We start from 11 point defects in crystals that contain oxygen. For each of them the table gives the change in volume per atom and distance to the site's neighbours, calculated at the MACE-MPA-0 level with MACE 0.3.16.

```json
[
  {"crystal": "MgMoO4", "crystal structure": "C2/m", "defect": "Cu-doped, cell of 24 atoms", "change in volume (%)": -0.32, "mean distance to neighbours (Å)": 2.142},
  {"crystal": "LuNbSi2O8", "crystal structure": "I-4m2", "defect": "Ga-doped, cell of 36 atoms", "change in volume (%)": 1.98, "mean distance to neighbours (Å)": 1.831},
  {"crystal": "HfSiO4", "crystal structure": "Cmmm", "defect": "25% Cl", "change in volume (%)": 29.38, "mean distance to neighbours (Å)": 2.693},
  {"crystal": "SnO2", "crystal structure": "Pa-3", "defect": "Sb-doped, cell of 24 atoms", "change in volume (%)": 1.28, "mean distance to neighbours (Å)": 2.047},
  {"crystal": "MgZnO2", "crystal structure": "P3m1", "defect": "16.7% Ag", "change in volume (%)": 2.63, "mean distance to neighbours (Å)": 2.221},
  {"crystal": "ScVO4", "crystal structure": "I4_1/a", "defect": "Mn-doped, cell of 24 atoms", "change in volume (%)": -2.12, "mean distance to neighbours (Å)": 1.863},
  {"crystal": "BeO", "crystal structure": "wurtzite", "defect": "6.25% Li, +2.4% biaxial strain in the (0001) plane", "change in volume (%)": 1.24, "mean distance to neighbours (Å)": 1.882},
  {"crystal": "La5YO9", "crystal structure": "R3", "defect": "N-doped, cell of 30 atoms", "change in volume (%)": 0.47, "mean distance to neighbours (Å)": 2.368},
  {"crystal": "ZrGeO4", "crystal structure": "I4_1/a", "defect": "In-doped, cell of 24 atoms", "change in volume (%)": 4.24, "mean distance to neighbours (Å)": 2.058},
  {"crystal": "SiCO4", "crystal structure": "P1", "defect": "B-doped, cell of 24 atoms", "change in volume (%)": 2.06, "mean distance to neighbours (Å)": 1.472},
  {"crystal": "Hf3N2O3", "crystal structure": "Cmcm", "defect": "25% C", "change in volume (%)": 0.67, "mean distance to neighbours (Å)": 2.153}
]
```

In this table the distance to the site's neighbours and the change in volume per atom show no clear relation to each other. The distance to the site's neighbours ranges from 1.472 Å for B-doped SiCO4 to 2.693 Å for HfSiO4 with 25% Cl.